A table of band gaps for crystals that contain scandium

For this table we took 7 crystals that contain scandium and ran PBE calculations in Elk to get their band gaps. The geometries came from an earlier relaxation with PBEsol. The mean atomic mass in the table was not a calculated result. It followed directly from the formula.

\begin{tabular}{lrrr}
\hline
crystal & structure & mean atomic mass (u) & band gap (eV) \\
\hline
ScPt3 & Cu3Au type & 158 & 0.00 \\
ScNiSb & half-Heusler & 75 & 0.29 \\
Sc3InN4 & P4/mmm & 38 & 0.32 \\
ScGaIn2N4 & P3m1 & 50 & 0.70 \\
ScAlGaInN4 & P2/m & 39 & 0.93 \\
ScAgSn & P-62m & 91 & 0.00 \\
ScAlN2 & P-3m1 & 25 & 0.31 \\
\hline
\end{tabular}

Among the 3 crystals that contain indium, the average band gap was 0.65 eV, against 0.15 eV among all the others. There was a rough trend the other way round: a larger band gap tended to come with a lower mean atomic mass. An exception we marked was ScGaIn2N4. Its band gap of 0.70 eV was larger than the 0.31 eV of ScAlN2, but its mean atomic mass of 50 u came out higher than the 25 u of ScAlN2.